Change in volume per atom and gap between filled and empty levels across a set of point defects in crystals that contain manganese

The table below lists the change in volume per atom and gap between filled and empty levels of 7 point defects in crystals that contain manganese. All values were calculated with r2SCAN in the unnamed code.

```json
[
  {"crystal": "MnCdSe2", "crystal structure": "Cm", "defect": "S-doped, cell of 32 atoms", "change in volume (%)": -0.856, "gap between filled and empty levels (eV)": 1.4},
  {"crystal": "MnGa2Se4", "crystal structure": "I-4", "defect": "10% Ge", "change in volume (%)": 0.424, "gap between filled and empty levels (eV)": 0.5},
  {"crystal": "Li2MnN2", "crystal structure": "P-3m1", "defect": "4.17% C", "change in volume (%)": 0.505, "gap between filled and empty levels (eV)": 0.3},
  {"crystal": "MnZn4Se5", "crystal structure": "R3m", "defect": "Al-doped, cell of 30 atoms", "change in volume (%)": -0.971, "gap between filled and empty levels (eV)": 0.3},
  {"crystal": "Rb2MnS2", "crystal structure": "Ibam", "defect": "Cu-doped, cell of 30 atoms", "change in volume (%)": -1.461, "gap between filled and empty levels (eV)": 0.1},
  {"crystal": "MnCd3Te4", "crystal structure": "Pmm2", "defect": "Sb-doped, cell of 32 atoms", "change in volume (%)": -0.298, "gap between filled and empty levels (eV)": 0.0},
  {"crystal": "MnSiN2", "crystal structure": "Pna2_1", "defect": "In-doped, cell of 32 atoms", "change in volume (%)": 2.908, "gap between filled and empty levels (eV)": 0.0}
]
```

A mean gap between filled and empty levels of 0.7 eV is found for the 3 crystals that contain selenium, while the other crystals have a mean of 0.1 eV. Knowing the gap between filled and empty levels of a crystal here does not say much about its change in volume per atom.